**Calculated density and band gap of crystals that contain oxygen**

The density and band gap of 9 crystals that contain oxygen were calculated with the unnamed code at the PBEsol level and are collected in the table.

| crystal | structure | density (g/cm³) | band gap (eV) |
|---|---|---|---|
| SrCo2O3 | Cmmm | 5.550 | 0.00 |
| Y2CuO4 | I4/mmm | 6.003 | 0.00 |
| Zn4Cd3CuO8 | Cm | 6.256 | 0.00 |
| Fe4TeSeO12 | Cmmm | 6.033 | 0.00 |
| Zn2CdWO6 | Imm2 | 5.813 | 1.36 |
| HfWO5 | I4mm | 5.469 | 1.53 |
| TiSi3O8 | Cmmm | 4.250 | 1.75 |
| Na8TiSn3O12 | C2 | 4.550 | 2.84 |
| TiSi2O6 | C2 | 2.513 | 4.31 |

Crystals with a larger band gap tend to have a lower density. Not every pair fits. Zn2CdWO6 has a band gap of 1.36 eV and SrCo2O3 one of 0.00 eV, yet the density of Zn2CdWO6 (5.813 g/cm³) is higher than that of SrCo2O3 (5.550 g/cm³). Zn4Cd3CuO8 has the highest density in the table (6.256 g/cm³), and TiSi2O6 the lowest density (2.513 g/cm³).